### Results for point defects in crystals that contain indium: maximum gap near the Fermi level and distance to the site's neighbours

Listed are 12 point defects in crystals that contain indium with their maximum gap near the Fermi level and distance to the site's neighbours, as calculated in GPAW 26.7.0 with r2SCAN.

| crystal | crystal structure | defect | max. gap near the Fermi level (eV) | mean distance to neighbours (Å) |
|---|---|---|---|---|
| ScAl2InO6 | P-3m1 | Cl-doped, cell of 40 atoms | 3.20 | 2.24 |
| YSc2InN4 | P2/m | 25% O | 1.43 | 2.36 |
| InAlN2 | Cm | 16.7% Si | 1.38 | 1.81 |
| In2B3N5 | Imm2 | 20% C | 1.21 | 1.77 |
| Sc3In2N5 | C2/m | 20% C | 1.10 | 2.32 |
| In2CdS4 | Ama2 | Ge-doped, cell of 28 atoms | 0.89 | 2.40 |
| GaIn3Se3S | – | 16.7% Pb, sheet | 0.83 | 2.82 |
| InAgS2 | I-42d | Zn-doped, cell of 32 atoms | 0.72 | 2.38 |
| In5AsP4 | R3m | Ge-doped, cell of 30 atoms | 0.50 | 2.59 |
| InAs | I-4m2 | 25% Cd, −3% biaxial strain in the (001) plane | 0.23 | 2.62 |
| GaInAs2 | R3m | Mg-doped, cell of 28 atoms | 0.21 | 2.56 |
| ScAlInN3 | P3m1 | 16.7% O | 0.20 | 2.50 |

The distance to the site's neighbours ranged from 1.77 Å for In2B3N5 with 20% C to 2.82 Å for GaIn3Se3S with 16.7% Pb. In most pairs of crystals, the one with the larger distance to the site's neighbours had the smaller maximum gap near the Fermi level. GaIn3Se3S with 16.7% Pb and ScAlInN3 with 16.7% O did not fit the tendency. GaIn3Se3S with 16.7% Pb had the larger distance to the site's neighbours, 2.82 Å against 2.50 Å, and still the larger maximum gap near the Fermi level, 0.83 eV against 0.20 eV. A further case was recorded for Cl-doped ScAl2InO6 and In2B3N5 with 20% C. Of the two, Cl-doped ScAl2InO6 had the larger distance to the site's neighbours, at 2.24 Å against 1.77 Å. Its maximum gap near the Fermi level, however, was larger: 3.20 eV for Cl-doped ScAl2InO6 against 1.21 eV for In2B3N5 with 20% C.